## Table of band gap and formation energy for crystals of space group Pm that contain sulfur

This entry recorded the band gap and formation energy of 15 crystals of space group Pm that contain sulfur. All values were calculated at the rev-vdW-DF2 level with Quantum ESPRESSO.

| crystal | band gap (eV) | formation energy (eV/atom) |
|---|---|---|
| Hf2W2Te6SeS | 0.000 | −0.4569 |
| Sn2Sb4Te5S3 | 0.000 | −0.2239 |
| ReMo3Te2SeS5 | 0.000 | −0.6128 |
| ReMo3TeSe2S5 | 0.000 | −0.6695 |
| Sn4TeSe3S4 | 0.000 | −0.3739 |
| ReMo3Se3S5 | 0.000 | −0.7448 |
| Mo4Te4Se3S | 0.295 | −0.4554 |
| Mo4Te4SeS3 | 0.453 | −0.5490 |
| Ge7SnTe2Se5S | 0.526 | −0.2326 |
| WMo3Te4S4 | 0.532 | −0.5682 |
| WMo3Te6SeS | 0.618 | −0.3159 |
| Ge7SnTeSe5S2 | 0.641 | −0.2837 |
| Ge8TeSe5S2 | 0.663 | −0.2561 |
| WMo3Te2S6 | 0.745 | −0.7835 |
| W4TeSe3S4 | 0.846 | −0.6842 |

No clear relation between the formation energy and the band gap appeared in this table. The 3 crystals that contain rhenium had a mean band gap of 0.000 eV, the others a mean of 0.443 eV.